## Calculated band gaps of crystals of space group Pm that contain tellurium

We calculate the band gaps of 9 crystals of space group Pm that contain tellurium with SCAN, using VASP 6.6.1, and collect the results in the table below. We first relax all structures with PBE and then run the calculations on them. Unlike the other columns, the mean atomic mass results from the formula alone.

```
crystal      mean atomic mass (u)  band gap (eV)
TaNbTe5                       130            0.0
MgCdHg2Te3S                   119            0.2
Ge2TeSe                        88            0.2
Ge2TeS                         76            0.2
BeCd2HgTe4                    118            0.7
KCuTe2H2                       60            1.1
MgZn2CdTe4                     97            1.5
KLiTe2H2                       51            2.6
KNaTe2H2                       53            2.7
```

The band gap is largest for KNaTe2H2, at 2.7 eV, and smallest for TaNbTe5, at 0.0 eV. The table shows a tendency for the band gap to decrease as the mean atomic mass increases. BeCd2HgTe4 departs from this tendency. Its mean atomic mass is higher than that of Ge2TeSe (118 u against 88 u), but its band gap is larger (0.7 eV against 0.2 eV).

We do not establish here that all of these crystals can be made. Some of them exist only on paper.